Below are 10 films with (0001) faces with their band gap, ionisation energy and electron affinity, all calculated with HSE06@PBE using GPAW 26.7.0. A separate method, LDA, was used to relax the structures first.

| crystal | crystal structure | film | band gap (eV) | ionisation energy (eV) | electron affinity (eV) |
|---|---|---|---|---|---|
| GeO2(0001) | P3_121 | 5.6 Å | 3.92 | 9.333 | 5.42 |
| Ag3AuS2(0001) | R32 | 5.5 Å | 1.48 | 5.902 | 4.43 |
| MgCd2Sn3O9(0001) | – | 15 Å, Mg at the surface | 3.30 | 7.354 | 4.05 |
| Si3N4(0001) | P6_3/m | 4.3 Å | 2.67 | 6.692 | 4.03 |
| GaInO3(0001) | R-3 | 4.7 Å | 2.98 | 6.506 | 3.52 |
| GaP(0001) | R-3m | 6.3 Å | 2.21 | 4.947 | 2.74 |
| Al3InO6(0001) | – | 9 Å, In at the surface | 3.52 | 5.635 | 2.11 |
| LiNbO3(0001) | – | 9 Å, Li at the surface | 5.99 | 7.858 | 1.87 |
| Al3GaO6(0001) | – | 9 Å, Ga at the surface | 5.69 | 7.503 | 1.82 |
| Al2O3(0001) | R-3c | 12.9 Å | 6.45 | 7.705 | 1.26 |

The largest band gap belongs to Al2O3(0001), at 6.45 eV, and the smallest band gap to Ag3AuS2(0001), at 1.48 eV. Crystals with a larger band gap mostly have a higher ionisation energy.

The tendency does not hold for Al3InO6(0001) against Si3N4(0001). With a band gap of 3.52 eV against 2.67 eV, Al3InO6(0001) still has an ionisation energy of 5.635 eV, which is lower than the 6.692 eV of Si3N4(0001). Compare Al2O3(0001) with GeO2(0001) as well. The band gap of Al2O3(0001) is larger (6.45 eV versus 3.92 eV), while its ionisation energy is lower (7.705 eV versus 9.333 eV), which is another exception. The 7 crystals that contain oxygen have a mean band gap of 4.55 eV, the others one of 2.12 eV.